### Table of band gap and mean nearest-neighbour distance for sheets that contain iodine

Below are calculated values of band gap and mean nearest-neighbour distance for 7 sheets that contain iodine. The calculations used optB88-vdW in CP2K 2026.2.

| crystal | form | band gap (eV) | mean nearest-neighbour distance (Å) |
|---|---|---|---|
| PbI2 | single layer | 2.640 | 3.2898 |
| ZnAlGaP2I2 | single layer | 1.700 | 2.4177 |
| LaYC2I2 | single layer | 0.000 | 2.3130 |
| ZnGa2P2I2 | single layer | 1.742 | 2.4507 |
| ZnAl2P2I2 | single layer | 1.712 | 2.4296 |
| ZrIN | single layer | 0.757 | 2.4737 |
| CdI2 | 4 layers | 2.490 | 3.0501 |

The mean nearest-neighbour distance and the band gap tend to rise together. Some crystals do not follow this. Compare ZrIN with ZnAl2P2I2. The mean nearest-neighbour distance of ZrIN is larger, at 2.4737 Å versus 2.4296 Å. Its band gap, at 0.757 eV versus 1.712 eV, is smaller all the same. The largest mean nearest-neighbour distance here is 3.2898 Å, for PbI2. The smallest is 2.3130 Å, for LaYC2I2.